## Crystals of space group Immm that contain copper: calculated lattice parameter b, transverse speed of sound and maximum zone-centre phonon frequency without LO shift

This table lists 7 crystals of space group Immm that contain copper together with their lattice parameter b, transverse speed of sound and maximum zone-centre phonon frequency without LO shift, each computed with PET-OMat-S as implemented in UPET.

```
crystal      b (Å)  transverse speed of sound (km/s)  max. phonon at Γ, no LO shift (cm⁻¹)
VCu2        3.8531                               2.6                                   263
AlCoCu2     4.0253                               2.2                                   334
CuAg3Sn2    4.2053                               1.6                                   149
NiCuAg2Sn2  4.2521                               1.3                                   182
NiCuAu2Sn2  4.2656                               1.5                                   178
CuAgAu2Sn2  4.3442                               1.4                                   150
Cu3BrCl2    5.2237                               1.4                                   173
```

The highest transverse speed of sound in the table belongs to VCu2 (2.6 km/s), and the lowest to NiCuAg2Sn2 (1.3 km/s). A higher transverse speed of sound is, for the most part, accompanied by a smaller lattice parameter b. Comparing CuAgAu2Sn2 with NiCuAg2Sn2 illustrates a departure from the trend. With a transverse speed of sound of 1.4 km/s against 1.3 km/s, CuAgAu2Sn2 might be expected to follow the pattern, yet its lattice parameter b of 4.3442 Å is larger than the 4.2521 Å found for NiCuAg2Sn2. Among the 4 crystals that contain tin, the mean transverse speed of sound is 1.4 km/s. The remaining crystals have a mean of 2.1 km/s.